The table lists minimum direct gaps for 13 crystals with the zinc-blende structure, calculated with HSEsol in VASP 6.6.1. Atomic positions and cells were first relaxed with PBE. The mean atomic mass follows directly from the composition and was not calculated.

```
crystal  minimum direct gap (eV)  mean atomic mass (u)
BN                         10.49                 12.41
AlP                         3.90                 28.98
GaN                         2.75                 41.87
BeSe                        5.21                 43.99
GaP                         2.46                 50.35
TiGe                        0.71                 60.25
BSb                         3.36                 66.28
ZnSe                        2.14                 72.18
GaAs                        0.92                 72.32
MgTe                        2.99                 75.95
GaSb                        0.40                 95.74
ZnTe                        1.88                 96.49
CdTe                        1.23                120.00
```

Where the mean atomic mass is higher, the minimum direct gap is usually smaller. Compare MgTe and TiGe: the mean atomic mass is higher for MgTe (75.95 u, against 60.25 u), but the minimum direct gap is larger (2.99 eV, against 0.71 eV). BSb and GaN likewise go against the tendency. The mean atomic mass of BSb is higher (66.28 u against 41.87 u), and still its minimum direct gap is larger (3.36 eV against 2.75 eV). Minimum direct gap ranges from 0.40 eV for GaSb to 10.49 eV for BN. Down one group the minimum direct gap falls steadily, as the series GaN 2.75 eV, GaP 2.46 eV, GaAs 0.92 eV, GaSb 0.40 eV shows.